Calculated values of mean nearest-neighbour distance and lattice parameter c for 7 crystals with the wurtzite structure follow. All runs used PBEsol in VASP 6.6.1.

```
crystal	mean nearest-neighbour distance (Å)	c (Å)
CuF	1.904	6.762
ZrC	2.228	4.678
BiSb	2.978	6.568
InS	2.624	8.138
BiP	2.707	5.983
MnS	2.397	6.338
GaSb	2.642	7.101
```

The lattice parameter c ranges from 4.678 Å for ZrC to 8.138 Å for InS. Mean nearest-neighbour distance and lattice parameter c show no clear relation in this table.